# Volume per atom, formation energy and density of crystals that contain tin

For 16 crystals that contain tin, we calculated the volume per atom, formation energy and density with PBEsol, using VASP. The results are collected in the following table.

| crystal | structure | volume per atom (Å³) | formation energy (eV/atom) | density (g/cm³) |
|---|---|---|---|---|
| Ba2SrSn3O9 | P4/mmm | 13.8 | −2.330 | 6.9 |
| Li2Sn2O5 | Ccc2 | 15.1 | −1.681 | 4.0 |
| AlAgAu5Sn | R3m | 17.6 | −0.104 | 14.6 |
| SnGeSiC | Pmm2 | 17.9 | 0.409 | 5.4 |
| Ta3Sn | P6_3/mmc | 18.4 | 0.015 | 14.9 |
| Ca2SiSnP4 | I-4 | 23.2 | −0.578 | 3.1 |
| La2ZnAg2Sn | Pc | 24.0 | −0.429 | 7.8 |
| AuSn2Sb2 | Aea2 | 25.4 | −0.024 | 8.9 |
| Cd5SnSeS5 | Cm | 25.5 | −0.532 | 5.0 |
| HfSn3Se8 | P-4m2 | 25.6 | −0.404 | 6.3 |
| CdAuSn8 | C222 | 25.7 | −0.049 | 8.1 |
| Si2Ge3Sn3 | P3m1 | 26.2 | 0.093 | 5.0 |
| Ge3SnTe4 | Pm-3m | 27.1 | −0.113 | 6.5 |
| Rb2Mg5Sn3 | I4/mmm | 29.5 | −0.242 | 3.6 |
| BaPtSn | P2_13 | 29.6 | −0.847 | 8.4 |
| Cs2SnI4Br2 | I4/mmm | 40.6 | −1.217 | 4.8 |

The volume per atom does not follow the density in any clear way in this set. Dividing the mean atomic mass by the volume per atom gives the density. For mass in u and volume in Å³, the factor 1.6605 turns this into g/cm³.